Crystals with the cubic perovskite structure: calculated density and lattice parameter a

The density and lattice parameter a of 8 crystals with the cubic perovskite structure are tabulated below. I obtained them from calculations with CHGNet 0.3.0, carried out in the chgnet package. I derived the mean atomic mass from each formula. It is not an output of the calculations.

| crystal | density (g/cm³) | mean atomic mass (u) | a (Å) |
|---|---|---|---|
| SrRuO3 | 6.2 | 47.34 | 3.9833 |
| BaCeO3 | 6.0 | 65.09 | 4.4707 |
| KCdI3 | 4.1 | 106.44 | 6.0021 |
| BaRuO3 | 7.1 | 57.28 | 4.0601 |
| CaRuO3 | 5.2 | 37.83 | 3.9326 |
| LaMnO3 | 6.5 | 48.37 | 3.9437 |
| CsGeI3 | 4.5 | 117.25 | 6.0171 |
| LaAlO3 | 6.4 | 42.78 | 3.8119 |

I find the largest lattice parameter a for CsGeI3, 6.0171 Å, and the smallest lattice parameter a for LaAlO3, 3.8119 Å. In general, a higher mean atomic mass goes with a larger lattice parameter a in this set, with some exceptions. I find that LaMnO3 and SrRuO3 break the tendency. LaMnO3 has the higher mean atomic mass (48.37 u to 47.34 u), while its lattice parameter a, 3.9437 Å, is smaller than that of SrRuO3, 3.9833 Å. Averaged over the 3 crystals that contain ruthenium, the lattice parameter a is 3.9920 Å, against 4.8491 Å for the rest. In CaRuO3 3.9326 Å, SrRuO3 3.9833 Å, BaRuO3 4.0601 Å, where a single element is replaced by the next one down its group each time, the lattice parameter a increases throughout.